**Calculated values of mean nearest-neighbour distance and formation energy for crystals of space group C2/m**

For 7 crystals of space group C2/m I calculated the mean nearest-neighbour distance and formation energy with PET-MAD-S 1.6, running the calculations in UPET. The results are in the table that follows. I did not calculate the mean atomic mass. It comes directly from the chemical formula.

```
crystal   mean atomic mass (u)  mean nearest-neighbour distance (Å)  formation energy (eV/atom)
CdN4                      33.7                                 1.52                        0.56
Sr2ZrCN4                  41.8                                 2.11                        0.15
Cu3Pt                     96.4                                 2.56                       -0.12
Ti2WSi6                   49.8                                 2.61                       -0.34
CaAu2Sn2                 134.3                                 2.84                       -0.48
CdSbS2Br                  75.6                                 2.60                       -0.70
Y6AlInN8                  49.2                                 2.33                       -1.60
```

The mean nearest-neighbour distance ranges from 1.52 Å for CdN4 to 2.84 Å for CaAu2Sn2. As a tendency, the mean nearest-neighbour distance and the mean atomic mass rise together in this table. Compare Ti2WSi6 with Cu3Pt. Although Ti2WSi6 has the larger mean nearest-neighbour distance, 2.61 Å against 2.56 Å, its mean atomic mass of 49.8 u is lower than that of Cu3Pt, 96.4 u. Compare Cu3Pt with Ti2WSi6. With 2.56 Å and 2.61 Å, the two are almost alike in mean nearest-neighbour distance, yet the mean atomic mass is 96.4 u for Cu3Pt and 49.8 u for Ti2WSi6.